### Data set: crystals of space group P-3m1 and their elastic constant C13 and elastic constant C12

This exercise uses calculated data for 13 crystals of space group P-3m1. The table gives elastic constant C13 and elastic constant C12, obtained with PET-OMat-S in UPET 0.3.1.

```
crystal,C13 (GPa),C12 (GPa)
Mg3As2,29.81,44.97
ZnPb2Te2Se,33.96,46.94
BaSrPt2P2,45.40,85.38
Al2Co,52.00,102.72
Hf3Ti3Al2C4,71.70,82.60
Ni2CuAuSn2,83.72,118.75
Sc2AlN3,92.85,119.62
CoNi2,98.95,130.29
Ti4BS2N,108.44,83.51
Zn2NiO3,116.92,131.38
NiMoP2,125.83,134.31
PdRu4,143.30,166.90
VMo3N4,202.70,212.60
```

The elastic constant C13 and the elastic constant C12 go roughly hand in hand here. A higher elastic constant C13 generally comes with a higher elastic constant C12. An example against the trend is Ti4BS2N compared with Ni2CuAuSn2. With 108.44 GPa against 83.72 GPa, Ti4BS2N has the higher elastic constant C13. Its elastic constant C12, however, is lower: 83.51 GPa against 118.75 GPa. Some crystals here contain nitrogen, namely 3 of them. Their elastic constant C13 averages 134.66 GPa. The rest average 80.16 GPa.